Here we have 12 point defects in crystals that contain tellurium. Their density of states near the Fermi level and distance to the site's neighbours were computed with r2SCAN, using VASP.

| crystal | crystal structure | defect | DOS within 0.4 eV of the Fermi level (states/eV per atom) | mean distance to neighbours (Å) |
|---|---|---|---|---|
| CuBiTeO | P4/nmm | 25% N | 0.22 | 2.280 |
| Mo4Te5S3 | – | 20% As, sheet | 0.40 | 2.543 |
| PtTe2 | CdI2 type | Fe-doped, cell of 27 atoms | 0.34 | 2.569 |
| PdTeSe | P3m1 | I-doped, cell of 27 atoms | 0.42 | 2.772 |
| ZrTe | WC type | Se-doped, cell of 36 atoms | 0.22 | 2.843 |
| PtBiTe | P2_13 | Cl-doped, cell of 24 atoms | 0.40 | 2.863 |
| PdTe | NiAs type | Au-doped, cell of 32 atoms | 0.50 | 2.885 |
| AgInTe2 | R-3m | Zn-doped, cell of 28 atoms | 0.45 | 2.910 |
| CrTe | NiAs type | 16.7% Br | 0.39 | 2.931 |
| CdSn2Te2Se | P3m1 | Cl-doped, cell of 24 atoms | 0.20 | 3.079 |
| GaInTe2 | R-3m | Sn-doped, cell of 28 atoms | 0.41 | 3.093 |
| In2GeTe4 | – | 25% Cl, sheet | 0.39 | 3.146 |

For these crystals, the density of states near the Fermi level does not follow the distance to the site's neighbours in any consistent way.